Crystals that contain tungsten: Debye temperature, mean nearest-neighbour distance and longitudinal speed of sound

For 7 crystals that contain tungsten, the Debye temperature, mean nearest-neighbour distance and longitudinal speed of sound were computed at the PBE level with VASP. The table gives the results.

```
crystal,elastic Debye temperature (K),mean nearest-neighbour distance (Å),longitudinal speed of sound (km/s)
HfW (Cmmm),243,2.865,4.0
ZrWSi (P3m1),252,2.559,4.6
AgW3 (P2/m),274,2.681,4.5
V2W (cubic Laves),405,2.613,5.7
WMoN2 (Pmm2),504,2.179,6.6
TiWO4 (I-4m2),529,1.970,6.4
VWC2 (Pmm2),643,2.157,7.3
```

HfW reaches the largest mean nearest-neighbour distance in the table (2.865 Å), while TiWO4 has the smallest (1.970 Å). The mean nearest-neighbour distance and the Debye temperature tend to move in opposite directions. Where the mean nearest-neighbour distance is larger, the Debye temperature is mostly lower. An exception appears between AgW3 (mean nearest-neighbour distance 2.681 Å, Debye temperature 274 K) and ZrWSi (mean nearest-neighbour distance 2.559 Å, Debye temperature 252 K). The mean nearest-neighbour distance is larger for AgW3, but its Debye temperature is higher.